Using VASP 6.6.1 with PBEsol, I obtained volume per atom, formation energy and density for 7 crystals of space group P6_3/mmc that contain carbon. These are listed in the table. I did not calculate the mean atomic mass. It is taken from the formula of each crystal.

```
crystal   mean atomic mass (u)  volume per atom (Å³)  formation energy (eV/atom)  density (g/cm³)
LiC                       9.48                10.957                       2.126             1.44
Ti3AlC2                  32.43                12.434                      −0.840             4.33
V4AlC3                   33.35                10.222                      −0.599             5.42
CrMoC2                   42.99                 9.199                      −0.043             7.76
HfV4C3                   52.29                10.938                      −0.453             7.94
Hf2Al3C4                 54.00                11.604                      −0.547             7.73
Ta2GaC                  110.91                14.003                      −0.580            13.15
```

The highest density in the table belongs to Ta2GaC (13.15 g/cm³), the lowest to LiC (1.44 g/cm³). In most cases I see a higher mean atomic mass go along with a higher density. An exception is CrMoC2: its density (7.76 g/cm³) is higher than that of Hf2Al3C4 (7.73 g/cm³), yet its mean atomic mass (42.99 u) is lower than that of Hf2Al3C4 (54.00 u).